## Results for crystals of two elements: minimum direct gaps

We calculate the minimum direct gaps of 6 crystals of two elements with r2SCAN+SOC, using VASP 6.6.1, and collect the values in the table below. All calculations use structures relaxed beforehand with PBE+D3(BJ). The mean atomic mass in the table follows from the formula and is not a calculated result.

```
crystal  structure  mean atomic mass (u)  minimum direct gap (eV)
HfS2      P6_3/mmc                    81                      1.2
HfSe2    CdI2 type                   112                      1.4
HfS2     CdI2 type                    81                      2.1
MgI2     CdI2 type                    93                      4.2
MgBr2    CdI2 type                    61                      5.1
MgCl2    CdI2 type                    32                      6.4
```

Where the minimum direct gap is larger, the mean atomic mass is mostly lower. Counter to this tendency, the mean atomic mass of MgI2 (93 u) is higher than that of HfS2 (P6_3/mmc) (81 u), even though the minimum direct gap of MgI2 is larger (4.2 eV vs 1.2 eV). The 3 crystals that contain magnesium have a mean minimum direct gap of 5.2 eV, the others a mean of 1.6 eV.